**Calculated band gaps for crystals that contain oxygen**

12 crystals that contain oxygen. Columns: band gaps. Values calculated with PBEsol, run in VASP. The mean atomic mass needs no calculation and is given from the formula.

| crystal | structure | mean atomic mass (u) | band gap (eV) |
|---|---|---|---|
| SrCaO4 | I422 | 31.95 | 2.60 |
| K2Sr3La2O7 | Immm | 52.20 | 2.10 |
| Zr3TiO8 | Pmmm | 37.46 | 1.73 |
| Ti2TlSbO6 | Amm2 | 51.79 | 1.70 |
| ScIn3Cu4O8 | P2/m | 48.22 | 0.63 |
| Hf2NbFeO8 | Cmm2 | 52.81 | 0.55 |
| BaCa3Pd2O6 | C2 | 47.20 | 0.54 |
| Li4MgPbO4 | C2/m | 32.33 | 0.00 |
| NbSnO4 | R-3m | 45.94 | 0.00 |
| CaAg2SiO4 | I-42m | 43.49 | 0.00 |
| CdCu2SnO4 | P-31m | 52.78 | 0.00 |
| CdNi2O4 | I4_1/amd | 41.97 | 0.00 |

Checked mean atomic mass against band gap: no clear connection in these data. K2Sr3La2O7 and CdCu2SnO4 match closely in mean atomic mass (52.20 u vs 52.78 u) while differing in band gap (2.10 eV vs 0.00 eV).